For 7 crystals with the rock-salt structure we calculated the lattice parameter a and density of states near the Fermi level with r2SCAN, using GPAW, and collected the results in the table below.

| crystal | a (Å) | DOS within 0.2 eV of the Fermi level (states/eV per atom) |
|---|---|---|
| CuBi | 3.95 | 0.45 |
| SiC | 4.04 | 0.11 |
| TaB | 4.59 | 0.17 |
| RhTe | 5.45 | 0.82 |
| ScSe | 5.46 | 0.61 |
| TlSe | 6.00 | 0.54 |
| YSb | 6.20 | 0.11 |

The largest lattice parameter a here is that of YSb, 6.20 Å, and the smallest is that of CuBi, 3.95 Å. In this table the lattice parameter a and the density of states near the Fermi level show no clear relation.